# A table of volume per atom, minimum direct gap, formation energy and static permittivity for crystals of space group C2/m

Take 8 crystals of space group C2/m. Their volume per atom, minimum direct gap, formation energy and static permittivity were worked out with PBEsol in the unnamed code, and that is what the table shows.

```
crystal,volume per atom (Å³),minimum direct gap (eV),formation energy (eV/atom),static relative permittivity
Al2O3,9.424,4.831,-3.06,8.9
Ba2Nb2O7,19.991,4.379,-2.89,8.5
Sr2Nb2O7,17.554,4.200,-2.94,11.9
Ca2Nb2O7,15.809,4.155,-2.98,11.4
Mg2Nb2O7,13.475,3.533,-2.74,18.6
Sc3GaIn2N6,11.343,2.133,-0.95,57.3
Sc4AlInN6,10.939,1.607,-1.50,44.4
ScInN2,11.872,1.438,-0.90,46.8
```

On the whole, the larger the minimum direct gap, the lower the static permittivity, as a rule rather than without fail. An exception is Al2O3: its minimum direct gap is larger than that of Ba2Nb2O7 (4.831 eV against 4.379 eV), yet its static permittivity is higher (8.9 against 8.5). Sc3GaIn2N6 comes out with the highest static permittivity in the table, 57.3, while Ba2Nb2O7 has the lowest, 8.5. Take Mg2Nb2O7 18.6, Ca2Nb2O7 11.4, Sr2Nb2O7 11.9, Ba2Nb2O7 8.5: only one element changes, down its group, but the static permittivity neither climbs nor drops all the way through. The mean static permittivity is 49.5 for the 3 crystals that contain indium and 11.9 for all the rest.